Crystals of space group Pmm2 that contain oxygen: formation energy and minimum optical phonon frequency

Below are 11 crystals of space group Pmm2 that contain oxygen. For each, the table gives formation energy and minimum optical phonon frequency, calculated with MACE-MPA-0 in MACE.

```
crystal      formation energy (eV/atom)  min. optical phonon at Γ (cm⁻¹)
Ca2SnPbO6                         −2.01                            −57.4
ScCuSO                            −1.73                            103.0
Ti4TeO7                           −2.84                             32.3
BaCaNb2O6                         −2.86                            −85.2
ZrHfSn2O6                         −2.60                            −93.2
KGaSeO                            −1.26                             53.1
Sr2HfPbO6                         −2.64                            −46.3
HfTi2SiO8                         −3.15                           −109.3
Mg2ScTaO6                         −2.85                           −169.8
LiNbSO                            −1.55                            152.3
Ba3MgSn4O12                       −2.21                            −76.4
```

Of all the crystals here, KGaSeO has the highest formation energy. Its value is −1.26 eV/atom. The lowest formation energy is that of HfTi2SiO8, −3.15 eV/atom. As a rule, a higher formation energy goes with a higher minimum optical phonon frequency. Some crystals may not follow it.

Not every crystal fits. Ba3MgSn4O12 has a higher formation energy than Ti4TeO7 (−2.21 eV/atom against −2.84 eV/atom), but a lower minimum optical phonon frequency (−76.4 cm⁻¹ against 32.3 cm⁻¹). Group the crystals by whether they contain hafnium. There are 3 that do, with a mean formation energy of −2.80 eV/atom. The others have a mean of −2.16 eV/atom. Compare Ti4TeO7 with Mg2ScTaO6. Their formation energy values, −2.84 eV/atom and −2.85 eV/atom, nearly match. Their minimum optical phonon frequency values, 32.3 cm⁻¹ and −169.8 cm⁻¹, clearly do not.

Some entries in the table are negative. These are imaginary frequencies, written with a minus sign. They tell us that the structure is unstable as given.